The table gives density, volume per atom and formation energy of 9 crystals that contain nitrogen. These are calculated values, obtained with SevenNet-0 in SevenNet 0.13.0.

```
crystal           density (g/cm³)  volume per atom (Å³)  formation energy (eV/atom)
SrCaNF (R3m)                  3.8                 17.70                       -1.96
HfTa2V4N7 (C2/m)             10.0                 10.02                       -1.14
Hf2CN (R3m)                  10.3                 15.41                       -1.09
HfVCN (I-4m2)                 9.9                 10.68                       -0.99
Ta2VN3 (P-6m2)               12.0                 10.47                       -0.94
Ta4NbVN6 (P-6)               11.6                 11.37                       -0.91
MgZnIN (R3m)                  5.3                 18.01                       -0.31
MgSnN2 (P-6m2)                5.3                 13.50                       -0.26
AlIn2AsN2 (P3m1)              5.8                 17.16                       -0.24
```

The volume per atom of MgZnIN is the largest in the set (18.01 Å³). The volume per atom of HfTa2V4N7 is the smallest (10.02 Å³). Sorting by density roughly reverses the order by volume per atom. A higher density mostly means a smaller volume per atom. An exception: Hf2CN has a higher density than HfVCN (10.3 g/cm³, 9.9 g/cm³), but a larger volume per atom (15.41 Å³, 10.68 Å³). Heavier atoms explain the result. The mean atomic mass is 96 u for Hf2CN and 64 u for HfVCN. With density equal to mean atomic mass over volume per atom, Hf2CN ends up denser than HfVCN despite its larger volume per atom. The 4 crystals that contain vanadium have a mean volume per atom of 10.63 Å³. The others average 16.36 Å³. Not every crystal here is known to be possible to make. Some exist only on paper. Calculations of this kind do not settle that.